For 8 films that contain tellurium, mean nearest-neighbour distance and work function were computed using r2SCAN in GPAW 26.7.0, and the results are collected below.

| crystal | crystal structure | film | mean nearest-neighbour distance (Å) | work function (eV) |
|---|---|---|---|---|
| TeS(010) | – | 9 Å, S at the surface | 2.51 | 5.8 |
| TeS2(001) | – | 10 Å, S at the surface | 2.54 | 6.4 |
| TeSe(010) | – | 9 Å, Se at the surface | 2.60 | 4.9 |
| RhTe2(001) | Pa-3 | 9.6 Å | 2.62 | 4.5 |
| Cd2TeSe(100) | P4/nmm | 6.3 Å | 2.72 | 4.9 |
| TeSe2(001) | – | 10 Å, Se at the surface | 2.75 | 5.7 |
| TaTe4(100) | P4/mcc | 13.3 Å | 2.88 | 4.9 |
| SnPb2Te2Se(11-20) | P-3m1 | 6.6 Å | 3.03 | 4.3 |

Broadly, where the work function is larger, the mean nearest-neighbour distance is smaller. Compare TeSe2(001) with TeSe(010). The work function of TeSe2(001) is 5.7 eV, that of TeSe(010) 4.9 eV, and yet the mean nearest-neighbour distance of TeSe2(001) (2.75 Å) is larger than that of TeSe(010) (2.60 Å). The work function ranges from 4.3 eV for SnPb2Te2Se(11-20) to 6.4 eV for TeS2(001).